### Calculated lattice parameter a, density of states near the Fermi level, formation energy and Fermi velocity for crystals of the CsCl type

This table covers 9 crystals of the CsCl type. It shows lattice parameter a, density of states near the Fermi level, formation energy and Fermi velocity. Each value is an MS2 result from GPAW.

| crystal | a (Å) | DOS within 0.2 eV of the Fermi level (states/eV per atom) | formation energy (eV/atom) | mean Fermi velocity (×10⁵ m/s) |
|---|---|---|---|---|
| HfRu | 3.214 | 0.20 | -0.82 | 8.468 |
| TiRu | 3.063 | 0.23 | -0.81 | 7.360 |
| MgAg | 3.293 | 0.29 | -0.23 | 12.893 |
| LaAg | 3.785 | 1.01 | -0.22 | 4.836 |
| LiAg | 3.125 | 0.30 | -0.15 | 10.306 |
| CuPt | 2.972 | 1.07 | -0.08 | 3.097 |
| WMo | 3.144 | 0.49 | -0.01 | 6.450 |
| TiMo | 3.150 | 1.77 | 0.00 | 4.090 |
| HfMo | 3.289 | 1.78 | 0.04 | 4.337 |

The highest Fermi velocity belongs to MgAg (12.893 ×10⁵ m/s). The lowest Fermi velocity belongs to CuPt (3.097 ×10⁵ m/s). In most cases, the density of states near the Fermi level is lower when the Fermi velocity is higher. This is a tendency, not a law. Take MgAg and HfRu. MgAg has the higher Fermi velocity, 12.893 ×10⁵ m/s against 8.468 ×10⁵ m/s. But its density of states near the Fermi level is higher, 0.29 states/eV per atom against 0.20 states/eV per atom. The 3 crystals that contain silver have a mean Fermi velocity of 9.345 ×10⁵ m/s. The others average 5.634 ×10⁵ m/s.